Minimum direct gaps of crystals that contain arsenic

For 11 crystals that contain arsenic, we calculate the minimum direct gaps with PBE, running the calculations in GPAW 26.7.0, and collect the results in the table below. A prior relaxation with PBEsol fixes the crystal structures used here. Unlike the other columns, the mean atomic mass needs no calculation beyond the formula itself.

| crystal | mean atomic mass (u) | minimum direct gap (eV) |
|---|---|---|
| Al2AsP (R3m) | 40 | 2.22 |
| MgHgAs2O7 (C2) | 44 | 1.87 |
| Al5InAs3P3 (P1) | 47 | 1.60 |
| Al2Ga4As3P3 (Pm) | 54 | 1.28 |
| Al6Sb3AsP2 (Cm) | 55 | 0.44 |
| AgAsS2 (R-3) | 62 | 1.26 |
| AlInAsP (Pmm2) | 62 | 1.11 |
| AlInAsP (Pmn2_1) | 62 | 1.31 |
| Al4Ga4SbAs7 (Pm) | 65 | 0.46 |
| YAlGa2As4 (Pm) | 69 | 0.43 |
| NaAsTeSe (P3m1) | 76 | 0.69 |

- No crystal here has a minimum direct gap above that of Al2AsP, 2.22 eV, and none falls below that of YAlGa2As4, 0.43 eV.
- Crystals with a larger minimum direct gap mostly have a lower mean atomic mass.
- With a minimum direct gap of 1.26 eV, AgAsS2 outranks Al6Sb3AsP2 at 0.44 eV. Its mean atomic mass, however, comes out higher: 62 u for AgAsS2 against 55 u for Al6Sb3AsP2.
- The mean minimum direct gap reaches 0.72 eV in the 3 crystals that contain gallium and 1.31 eV in the remaining crystals.

Such calculations cannot tell whether all of these crystals can be made. A few of them exist only on paper.